The following entries cover 8 single layers. Their band gap and net spin moment per atom are calculated values, obtained with MS2 in GPAW. Structural relaxation had been carried out earlier with PBEsol.

```
crystal    band gap (eV)  net moment per atom (μB)
VFeTe2S2           0.000                     0.051
CuBr2              0.000                     0.333
CrGeTe3            0.341                     0.599
CrSiTe3            0.625                     0.600
CrSnTe3            0.303                     0.600
VCrBr3Cl3          1.418                     0.625
VCrBr6             0.000                     0.625
FeTe               0.000                     0.962
```

The values give no sign of a systematic link between the band gap and the net spin moment per atom. Of the crystals listed, FeTe has the largest net spin moment per atom, at 0.962 μB, and VFeTe2S2 the smallest, at 0.051 μB.